# Work function, surface energy and density of states near the Fermi level of films that contain vanadium

The table below lists work function, surface energy and density of states near the Fermi level for 9 films that contain vanadium. All values are calculated, using PBEsol in the unnamed plane-wave code.

```
crystal          crystal structure    film  work function (eV)  surface energy (J/m²)  DOS within 0.2 eV of the Fermi level (states/eV per atom)
Nb5V2(100)                    C2/m   9.3 Å                 4.0                  2.451                                                      1.200
V8N(100)                  P4_2/mnm  17.2 Å                 4.8                  2.966                                                      1.051
V5S4(110)                     I4/m  12.5 Å                 3.6                  1.076                                                      0.892
VSi2(11-20)                 P6_222   5.3 Å                 4.4                  2.504                                                      0.821
Nb2V2CN3(100)                 Imm2   7.2 Å                 4.1                  3.141                                                      0.673
V2Ru3Ge2(11-20)                R3m  10.4 Å                 4.6                  2.312                                                      0.612
VGaC2(11-20)                  P3m1   6.7 Å                 4.2                  1.263                                                      0.485
HfVSe4(001)                 P2_1/c  11.9 Å                 5.1                  0.665                                                      0.446
ZrVC2(10-10)                  R-3m   3.6 Å                 3.3                  2.840                                                      0.398
```

Nb5V2(100) has the highest density of states near the Fermi level, at 1.200 states/eV per atom. ZrVC2(10-10) has the lowest, at 0.398 states/eV per atom. I see no clear link between surface energy and density of states near the Fermi level in this table. Of these crystals, 3 contain carbon. Their mean density of states near the Fermi level is 0.519 states/eV per atom, against 0.837 states/eV per atom for the rest.